The table below lists the shear modulus and mean nearest-neighbour distance of 15 crystals of space group Immm that contain oxygen, all calculated with MACE-MPA-0 in MACE 0.3.16.

| crystal | shear modulus (GPa) | mean nearest-neighbour distance (Å) |
|---|---|---|
| Ca4CdO5 | 66.21 | 2.3969 |
| Sr2CuS2O | 22.09 | 2.3822 |
| K2TiO3 | 43.95 | 2.1977 |
| Mg3Cd2O5 | 68.06 | 2.1601 |
| Sr3Cu2O5 | 57.18 | 2.1567 |
| Mg4CoO5 | 88.02 | 2.1318 |
| Mg3Zn2O5 | 84.32 | 2.1260 |
| Mg2NiO3 | 101.69 | 2.1224 |
| TaBi2SbO8 | 59.82 | 2.0629 |
| HfTiTa2O8 | 76.66 | 2.0330 |
| Lu2TaNbO8 | 81.92 | 2.0271 |
| Ir3WO8 | 80.38 | 1.9997 |
| Ti2TaRuO8 | 85.83 | 1.9851 |
| CrReO4 | 87.20 | 1.9468 |
| HfSi2GeO8 | 140.30 | 1.8377 |

As a rule, though not without exceptions, the crystals whose mean nearest-neighbour distance is larger are those whose shear modulus is lower. Contrary to this tendency, Mg4CoO5 has a larger mean nearest-neighbour distance than Ir3WO8 (2.1318 Å against 1.9997 Å), while its shear modulus is higher (88.02 GPa against 80.38 GPa). Likewise, the shear modulus of Mg3Zn2O5, 84.32 GPa, is higher than that of HfTiTa2O8, 76.66 GPa, even though the mean nearest-neighbour distance of Mg3Zn2O5 is larger (2.1260 Å versus 2.0330 Å).